Computed effective electron mass and effective hole mass of crystals of space group Pm

For 12 crystals of space group Pm we computed the effective electron mass and effective hole mass at the r2SCAN level in VASP. The results are given in the following table. All calculations start from structures relaxed with PBEsol. The mean atomic mass in the table comes straight from the formula, not from the calculations.

| crystal | mean atomic mass (u) | electron mass (mₑ) | hole mass (mₑ) |
|---|---|---|---|
| ZrSi4GeN8 | 27.73 | 0.83 | 1.329 |
| Si2GeN4 | 26.40 | 0.40 | 1.154 |
| Si3Ge3N8 | 29.59 | 0.36 | 1.311 |
| Al6GaInN8 | 28.66 | 0.29 | 0.948 |
| Mg2ZnCdSO3 | 38.31 | 0.27 | 0.603 |
| Mg2ZnCdS3O | 42.32 | 0.26 | 0.707 |
| Ag6AsPS8 | 63.10 | 0.24 | 0.882 |
| MgZnCd2Se4 | 78.80 | 0.14 | 0.390 |
| Mg2Cd2HgSe4S | 82.20 | 0.12 | 0.310 |
| Cd4Te2SeS | 101.98 | 0.11 | 0.252 |
| Cd6Te3Se2S | 103.94 | 0.10 | 0.235 |
| Al3Ga2In3As6P2 | 67.27 | 0.10 | 0.204 |

On the whole, the effective electron mass goes up with the effective hole mass: where the effective hole mass is larger, the effective electron mass is mostly larger too. The trend does not hold for Ag6AsPS8 and Mg2ZnCdSO3. The effective hole mass is 0.882 mₑ for Ag6AsPS8 and 0.603 mₑ for Mg2ZnCdSO3, while the effective electron mass is 0.24 mₑ for Ag6AsPS8, which is smaller than the 0.27 mₑ of Mg2ZnCdSO3.